**Films with (110) faces compared by minimum direct gap and ionisation energy**

For 8 films with (110) faces we calculated the minimum direct gap and ionisation energy with PBEsol, running CP2K 2026.2, and the results are summarised below.

```
crystal       crystal structure                     film  minimum direct gap (eV)  ionisation energy (eV)
BC2N(110)                P222_1                    5.1 Å                      1.5                    5.67
Li3Sb(110)                Fm-3m                    9.2 Å                      0.9                    4.02
LiI(110)                      –  10 Å, Li at the surface                      3.5                    5.62
InN(110)            zinc blende                    7.1 Å                      0.7                    5.31
Na2PtH6(110)              Fm-3m                    7.7 Å                      3.7                    5.98
GaN(110)            zinc blende                    8.0 Å                      1.6                    5.79
SrF2(110)              fluorite                   14.3 Å                      5.8                    6.47
GaAs(110)                     –  10 Å, As at the surface                      1.0                    4.88
```

SrF2(110) has the highest ionisation energy in the table (6.47 eV), and Li3Sb(110) the lowest ionisation energy (4.02 eV). Crystals with a higher ionisation energy tend to have a larger minimum direct gap as well. The tendency does not hold for BC2N(110) against LiI(110): the ionisation energy is higher for BC2N(110) (5.67 eV against 5.62 eV), whereas its minimum direct gap is smaller (1.5 eV against 3.5 eV).